For 12 crystals that contain gold, the table gives the volume per atom and density as we calculate them with PBE, using VASP. The column of mean atomic masses needs no calculation, since the formula fixes it.

```
crystal	structure	volume per atom (Å³)	density (g/cm³)	mean atomic mass (u)
Li3AuO3	P4_2/mnm	10.93	5.766	38
Ca2AgAuP2	P-6m2	21.23	5.828	74
Co2AuPdGe4	Pm	15.43	9.577	89
BeAu4S6	R-3m	23.49	6.356	90
In4Au3P7	R3m	24.18	6.215	91
AuCl	P6_3/mmc	30.78	6.269	116
CuAuPd3Sn	P3m1	16.19	11.940	116
Ag2AuSn	Pmm2	19.46	11.335	133
In3CuAu2	P-3m1	21.94	10.116	134
Au2S	Cmcm	26.04	9.056	142
Rb4Au7Sn2	R-3m	31.75	7.878	151
Cd2AuPtPb2	F222	23.58	12.104	172
```

The density ranges from 5.766 g/cm³ for Li3AuO3 to 12.104 g/cm³ for Cd2AuPtPb2. Sorting the rows by mean atomic mass shows that the density mostly grows along with it, so a higher mean atomic mass tends to mean a higher density. The tendency does not hold for Rb4Au7Sn2 and CuAuPd3Sn. Although Rb4Au7Sn2 has the higher mean atomic mass of the two, 151 u against 116 u, its density of 7.878 g/cm³ is lower than the 11.940 g/cm³ of CuAuPd3Sn. The larger volume per atom of Rb4Au7Sn2, 31.75 Å³ compared with 16.19 Å³, explains why it is less dense than CuAuPd3Sn even though its atoms are heavier. We split the table into the 3 crystals that contain tin and the others. The mean density is 10.384 g/cm³ for the first group and 7.921 g/cm³ for the second. A close match in mean atomic mass (89 u for Co2AuPdGe4, 90 u for BeAu4S6) does not carry over to the density, which is 9.577 g/cm³ for Co2AuPdGe4 and 6.356 g/cm³ for BeAu4S6.